**Calculated band gaps for crystals that contain selenium**

This table holds calculated band gaps for 8 crystals that contain selenium. The calculations used HSE06 and were run in VASP 6.6.1. The geometries come from a prior relaxation carried out with PBE. Unlike the other columns, the mean atomic mass follows from the formula alone and needs no calculation.

<table>
<tr><th>crystal</th><th>mean atomic mass (u)</th><th>band gap (eV)</th></tr>
<tr><td>GaInSe2 (I222)</td><td>85.6</td><td>0.501</td></tr>
<tr><td>NaLi2ZrCuSe4 (P-42m)</td><td>56.4</td><td>3.099</td></tr>
<tr><td>CaHgSnSe3 (P-6)</td><td>99.4</td><td>0.848</td></tr>
<tr><td>Pb4Te3Se (Pm-3m)</td><td>161.3</td><td>0.671</td></tr>
<tr><td>Ba2SeO (P3m1)</td><td>92.4</td><td>2.865</td></tr>
<tr><td>NaLiSe2 (P6_3/mmc)</td><td>47.0</td><td>1.134</td></tr>
<tr><td>VTl3Se4 (I-43m)</td><td>122.5</td><td>2.365</td></tr>
<tr><td>NaBiSe2 (P3m1)</td><td>97.5</td><td>1.796</td></tr>
</table>

Across the table, the mean atomic mass and the band gap vary without a clear pattern between them. At the top of the band gap range is NaLi2ZrCuSe4 with 3.099 eV, and at the bottom is GaInSe2 with 0.501 eV.